## The mean nearest-neighbour distance and density of crystals that contain platinum

For a first look at crystals that contain platinum, the table shows the mean nearest-neighbour distance and density of 7 of them, as calculated with SevenNet-0 in SevenNet 0.13.0. Unlike the other columns, the mean atomic mass is not calculated from the crystal structure but from the formula alone.

\begin{tabular}{lrrrr}
\hline
crystal & structure & mean nearest-neighbour distance (Å) & density (g/cm³) & mean atomic mass (u) \\
\hline
NiPtGe3 & P3m1 & 2.50 & 9.53 & 94 \\
PtP2 & Pa-3 & 2.27 & 8.96 & 86 \\
Pd3PtGe4 & Pm & 2.53 & 10.00 & 101 \\
Fe5CoNiPt & P4/mmm & 2.52 & 10.13 & 74 \\
Zn3Pt2 & P6\_3/mmc & 2.59 & 11.09 & 117 \\
CrFePdPt & Pmm2 & 2.66 & 12.40 & 102 \\
Al3CoPtRu & P4mm & 2.55 & 9.07 & 73 \\
\hline
\end{tabular}

Of all the crystals in the table, CrFePdPt has the largest mean nearest-neighbour distance, 2.66 Å, and PtP2 has the smallest, 2.27 Å. Crystals with a larger mean nearest-neighbour distance mostly have a higher density as well. The trend is not followed by Al3CoPtRu and Fe5CoNiPt. The mean nearest-neighbour distance of Al3CoPtRu is larger (2.55 Å, against 2.52 Å for Fe5CoNiPt), while the density of Al3CoPtRu, at 9.07 g/cm³, is lower than the 10.13 g/cm³ of Fe5CoNiPt.

Keep in mind that calculations like these don't tell us whether all of these crystals can actually be made. Some of them exist only on paper.